# Calculated bulk modulus and Young's modulus of crystals of 5 elements

The table below holds 13 crystals of 5 elements. Its columns give the bulk modulus and Young's modulus. The values come from calculations with SevenNet-0 in SevenNet 0.13.0.

```
crystal                 bulk modulus (GPa)  Young's modulus (GPa)
MgCd4HgSe4S2 (Cm)                    46.06                  38.66
Y4NbBi2SbSe14 (C2/m)                 50.80                  36.58
Li4CuAgAu2O4 (Fmm2)                  61.12                  61.48
Al2GaBAs3N (Amm2)                    75.95                  81.01
Al10GaInP6N6 (P1)                    93.77                  95.96
TiSi2GeN4O2 (P1)                    104.65                 141.12
LuAlGaInO6 (Cm)                     107.62                 145.32
BaSrHfTiO6 (Cm)                     127.19                 190.57
Sc2AlGa4InO12 (P1)                  141.19                 132.48
Ba4ZrHfSn2O12 (I4/mmm)              146.74                 219.32
Y2Sc2ZrHfO10 (Cm)                   148.33                 138.33
BaSrZrNbO6 (P4mm)                   149.95                 184.73
Lu3ScAl2Ga2O12 (R3)                 154.35                 196.48
```

- A higher bulk modulus usually means a higher Young's modulus in this table. The link is a tendency, not an exact one.
- Compare Y2Sc2ZrHfO10 with BaSrHfTiO6. The bulk modulus of Y2Sc2ZrHfO10 is higher, 148.33 GPa against 127.19 GPa. But the Young's modulus of Y2Sc2ZrHfO10 is lower, 138.33 GPa against 190.57 GPa.
- Ba4ZrHfSn2O12 has the highest Young's modulus here, 219.32 GPa. Y4NbBi2SbSe14 has the lowest, 36.58 GPa.
- The bulk modulus of Ba4ZrHfSn2O12 is 146.74 GPa, and that of Y2Sc2ZrHfO10 is 148.33 GPa. These are close. The Young's modulus is not: 219.32 GPa for Ba4ZrHfSn2O12, 138.33 GPa for Y2Sc2ZrHfO10.
- Split the table into two groups. The 9 crystals that contain oxygen average 156.65 GPa in Young's modulus. The rest average 63.05 GPa.